The table holds calculated density and lattice parameter a. It covers 14 crystals of space group P3m1 that contain tellurium. The calculations used LDA in CP2K.

| crystal | density (g/cm³) | a (Å) |
|---|---|---|
| Al4TeSeS2 | 3.307 | 3.70 |
| HgPbSb2Te5 | 7.840 | 4.35 |
| Zn6Te5Se | 5.812 | 4.21 |
| Zn2Cd2TeS3 | 5.129 | 4.01 |
| ZnPbTe2 | 6.465 | 4.29 |
| Al4In4Te2Se3S3 | 4.595 | 3.85 |
| GeBi2Sb2Te7 | 7.256 | 4.29 |
| Ti4Te3Se3S2 | 5.488 | 3.45 |
| AlSb2PTe5 | 6.285 | 4.16 |
| Bi5AsTe3Se3 | 8.207 | 4.22 |
| Cd5HgTe4Se2 | 6.266 | 4.46 |
| Bi6Te5Se | 8.437 | 4.36 |
| GaGe2BiTe5 | 7.121 | 4.16 |
| Hg3Te2Se | 8.104 | 4.49 |

In most cases a higher density goes with a larger lattice parameter a. This is a tendency, not a law. Compare Bi5AsTe3Se3 and Cd5HgTe4Se2. The density of Bi5AsTe3Se3 is higher: 8.207 g/cm³ against 6.266 g/cm³. But its lattice parameter a is smaller: 4.22 Å against 4.46 Å. Bi6Te5Se has the highest density in the table, 8.437 g/cm³. Al4TeSeS2 has the lowest density, 3.307 g/cm³.